The table below lists the shear modulus, density of states near the Fermi level and elastic constant C44 of 14 crystals of two elements, all calculated with LDA in VASP.

```
crystal    structure  shear modulus (GPa)  DOS within 0.2 eV of the Fermi level (states/eV per atom)  C44 (GPa)
NbV        CsCl type                 13.8                                                      1.771          1
ZrGe       rock salt                 54.2                                                      0.246         26
LiZn           Fd-3m                 33.7                                                      0.295         58
CdAg       CsCl type                 22.1                                                      0.243         64
YH2         fluorite                 53.7                                                      0.227         73
TaC      zinc blende                 84.2                                                      0.367         89
TiZn3     Cu3Au type                 54.1                                                      0.749         90
TiMo2      CdI2 type                 75.2                                                      0.985         90
BePd       CsCl type                 75.0                                                      0.400         92
AlRu3          Fm-3m                 35.3                                                      1.251         99
VZn3      Cu3Au type                 80.5                                                      0.459        105
TaC            P-62m                 68.0                                                      0.628        147
TaN            P-62m                201.5                                                      0.095        212
NbB2          P6/mmm                229.4                                                      0.327        244
```

At one end of the range sits NbB2, whose elastic constant C44 is 244 GPa, and at the other end sits NbV, with 1 GPa. There is a general tendency for the elastic constant C44 to be higher where the shear modulus is higher. TaC (zinc blende) and AlRu3 run against this tendency. Although the shear modulus of TaC (zinc blende) is higher, 84.2 GPa as against 35.3 GPa, its elastic constant C44 (89 GPa) is lower than that of AlRu3 (99 GPa).